For 15 crystals that contain mercury, I calculated the maximum zone-centre phonon frequency without LO shift, density and formation energy with PBE+D3, using SIESTA 5.4.2. The values are collected below.

```
crystal     structure  max. phonon at Γ, no LO shift (cm⁻¹)  density (g/cm³)  formation energy (eV/atom)
Ba2ZnHgO4      P4/mmm                                 587.2             6.64                       -1.87
MgHgS2          P-4m2                                 371.4             4.94                       -0.95
Mg2CdHg2S5      I-4m2                                 365.1             4.88                       -0.91
MgHgS2            R3m                                 342.6             4.92                       -0.95
MgHgBr4         P-4m2                                 339.8             4.59                       -1.17
MgHgI4          P-4m2                                 318.9             4.89                       -0.98
MgHgSe2          P3m1                                 280.6             5.77                       -0.80
Hg7Se2S5        I-4m2                                 270.6             7.47                       -0.31
MgHgTeSe          R3m                                 257.9             5.93                       -0.66
ZnHgSe2          P3m1                                 228.2             6.84                       -0.44
HgCdSe2          P3m1                                 195.2             6.85                       -0.43
ZnHg2Te3         Imm2                                 183.6             7.09                       -0.21
HgPbSe2          P3m1                                 182.8             6.93                       -0.34
Hg4Te3Se        P-43m                                 157.7             7.77                       -0.19
Cd2HgTe3         P3m1                                 153.7             6.28                       -0.29
```

Crystals with a higher maximum zone-centre phonon frequency without LO shift tend to have a lower formation energy, although the trend is not strict. One departure from the trend: Mg2CdHg2S5 has a higher maximum zone-centre phonon frequency without LO shift than MgHgI4 (365.1 cm⁻¹ versus 318.9 cm⁻¹), while its formation energy is higher (-0.91 eV/atom versus -0.98 eV/atom). Some of the crystals considered exist only on paper, and calculations of this type do not indicate which of them can be made.